For 12 aluminium-doped crystals we now have substitution energy, distance to the site's neighbours and change in volume per atom, calculated at the PET-MAD-S 1.6 level in UPET. They are all in the table.

| crystal | crystal structure | defect | substitution energy (eV) | mean distance to neighbours (Å) | change in volume (%) |
|---|---|---|---|---|---|
| Si4SnC5 | R3m | Al-doped, cell of 40 atoms | 0.7 | 2.00 | 0.58 |
| Cd3HgS4 | P-43m | Al-doped, cell of 32 atoms | -2.2 | 2.30 | -1.93 |
| CoSi2 | I4/mmm | Al-doped, −1.2% biaxial strain in the (001) plane, cell of 24 atoms | 0.2 | 2.35 | 0.81 |
| Si4GeC3 | Pmm2 | Al-doped, cell of 32 atoms | -0.9 | 2.00 | 0.25 |
| ZnAu2SnTe4 | I-42m | Al-doped, cell of 32 atoms | -0.9 | 2.65 | -1.78 |
| CdCu2GeSe4 | I-42m | Al-doped, cell of 32 atoms | -1.8 | 2.39 | -0.33 |
| SiGe3 | R3m | Al-doped, cell of 28 atoms | 0.0 | 2.44 | 0.28 |
| YAuO2 | P6_3/mmc | Al-doped, cell of 32 atoms | 3.0 | 2.00 | -4.40 |
| BaHg | CsCl type | Al-doped, cell of 32 atoms | 0.9 | 3.58 | -0.05 |
| SiSn | Cm | Al-doped, cell of 32 atoms | -0.1 | 2.62 | 0.40 |
| V3Ge | Pm-3n | Al-doped, cell of 32 atoms | 0.8 | 2.66 | 0.41 |
| SiGe | I-4m2 | Al-doped, cell of 30 atoms | 0.2 | 2.44 | 0.91 |

Knowing the substitution energy here doesn't tell you much about the distance to the site's neighbours. We treat the defects as neutral and give their energies for exchange of atoms with the pure elements.